Crystals that contain molybdenum: mean nearest-neighbour distance, Young's modulus and bulk modulus

For 8 crystals that contain molybdenum, the table reports the mean nearest-neighbour distance, Young's modulus and bulk modulus. These are calculated values: VASP was used with PBEsol throughout.

| crystal | structure | mean nearest-neighbour distance (Å) | Young's modulus (GPa) | bulk modulus (GPa) |
|---|---|---|---|---|
| Li5MoAsPN | Pmmm | 2.169 | 133.5 | 82.8 |
| TaWMo2Si8 | Cmm2 | 2.608 | 396.6 | 215.2 |
| Al6MoO12 | R-3 | 1.866 | 302.6 | 227.9 |
| Ta2Mo | P-3m1 | 2.753 | 181.8 | 229.7 |
| WMoO6 | P4/mmm | 1.898 | 317.4 | 236.2 |
| Cr3Mo | Fm-3m | 2.514 | 322.1 | 276.9 |
| Co2RuMo | P4/mmm | 2.563 | 422.5 | 302.5 |
| Mo3PC2 | R32 | 2.236 | 464.2 | 305.7 |

The mean nearest-neighbour distance does not follow the Young's modulus in any clear way here. With a Young's modulus of 317.4 GPa for WMoO6 and 322.1 GPa for Cr3Mo, the two are close in this respect. Their mean nearest-neighbour distance, however, differs clearly, at 1.898 Å against 2.514 Å.